Below are density and shortest interatomic distance of 7 crystals of space group P-62m. They come from PBEsol calculations run in the unnamed plane-wave code. The mean atomic mass column is derived from the formula alone.

```
crystal  density (g/cm³)  shortest distance (Å)  mean atomic mass (u)
Pd2Ge               10.7                   2.47                  95.2
ZrRuAs               9.2                   2.52                  89.1
NiMoP                8.6                   2.21                  61.9
Co2P                 8.0                   2.13                  49.6
Ni2P                 7.6                   2.18                  49.5
TiO                  5.3                   1.96                  31.9
KS                   2.0                   2.12                  35.6
```

Sorting by the shortest interatomic distance roughly sorts the crystals by the mean atomic mass as well, in the same direction. The tendency does not hold for ZrRuAs and Pd2Ge. ZrRuAs has a larger shortest interatomic distance (2.52 Å vs. 2.47 Å). Its mean atomic mass is nonetheless lower (89.1 u vs. 95.2 u). Of all entries, ZrRuAs has the largest shortest interatomic distance (2.52 Å). TiO has the smallest (1.96 Å).